Calculated values of band gaps are given for 6 crystals of space group Pm-3m that contain tellurium. The calculations used GLLB-SC in GPAW. The geometries used were relaxed with PBEsol in advance. Unlike the other columns, the mean atomic mass comes from the formula alone.

```
crystal   mean atomic mass (u)  band gap (eV)
Sr4TeS3                  71.78          4.231
Sr4Te3S                  95.67          3.572
Ba4TeS3                  96.64          3.623
Sr3CaTe4                101.67          3.226
BaSr3Te4                113.82          3.206
Ba3PbTe4                141.20          2.391
```

On the whole, the mean atomic mass falls as the band gap rises. For Ba4TeS3 and Sr4Te3S the order is different: Ba4TeS3 has the larger band gap (3.623 eV versus 3.572 eV), while its mean atomic mass (96.64 u) is higher than that of Sr4Te3S (95.67 u).

The 3 crystals that contain sulfur have a mean band gap of 3.809 eV, against 2.941 eV for the others. The band gap of Sr4TeS3 is the largest in the table, at 4.231 eV, and that of Ba3PbTe4 the smallest, at 2.391 eV.